**Computed work function and density of states near the Fermi level for films that contain germanium**

For 9 films that contain germanium we calculated the work function and density of states near the Fermi level with PBE, using Quantum ESPRESSO. The results are collected in the table below.

| crystal | crystal structure | film | work function (eV) | DOS within 0.2 eV of the Fermi level (states/eV per atom) |
|---|---|---|---|---|
| LaAlGe(110) | I4_1md | 7.7 Å | 3.552 | 0.514 |
| NbGe2(0001) | P6_222 | 11.4 Å | 4.242 | 0.776 |
| Ta2NbGe6(001) | C222 | 20.4 Å | 4.373 | 0.571 |
| Pd2SiGe(001) | P2_1/m | 18.9 Å | 4.456 | 0.364 |
| TiVGe2(100) | Immm | 3.6 Å | 3.683 | 1.365 |
| ZrTiSi2Ge2(110) | F222 | 6.6 Å | 4.554 | 0.499 |
| PdPtSiGe(100) | Pmn2_1 | 7.2 Å | 4.647 | 0.446 |
| Ti2SiGe(100) | C2/m | 8.9 Å | 3.734 | 0.725 |
| CaCo2Ge2(101) | I4/mmm | 11.1 Å | 4.361 | 0.702 |

The table shows an inverse tendency between work function and density of states near the Fermi level. A larger work function mostly comes with a lower density of states near the Fermi level. A counterexample: NbGe2(0001) (work function 4.242 eV, density of states near the Fermi level 0.776 states/eV per atom) and LaAlGe(110) (work function 3.552 eV, density of states near the Fermi level 0.514 states/eV per atom). The work function of NbGe2(0001) is larger, yet its density of states near the Fermi level is higher.